Crystals of space group P3m1 and their formation energy, density and maximum zone-centre phonon frequency without LO shift

The table lists the formation energy, density and maximum zone-centre phonon frequency without LO shift of 6 crystals of space group P3m1, calculated with MACE-MPA-0 in MACE.

```
crystal,formation energy (eV/atom),density (g/cm³),"max. phonon at Γ, no LO shift (cm⁻¹)"
NbSi5C6,-0.169,3.8,854
TaNb3SiC3,-0.578,8.6,605
CaTiSeO2,-2.517,4.3,546
CoNi2Ir3Si3,-0.217,11.1,367
TiAlRh,-0.490,6.5,274
Re7W3,0.150,19.9,157
```

The highest maximum zone-centre phonon frequency without LO shift in the table belongs to NbSi5C6 (854 cm⁻¹), the lowest maximum zone-centre phonon frequency without LO shift to Re7W3 (157 cm⁻¹). A higher maximum zone-centre phonon frequency without LO shift is, for most entries, accompanied by a lower density.

Compared with CaTiSeO2, TaNb3SiC3 combines a higher maximum zone-centre phonon frequency without LO shift (605 cm⁻¹ versus 546 cm⁻¹) with a higher density (8.6 g/cm³ versus 4.3 g/cm³), contrary to the tendency stated above. Separating the 3 crystals that contain silicon from the others gives mean maximum zone-centre phonon frequencies without LO shift of 609 cm⁻¹ and 326 cm⁻¹, respectively.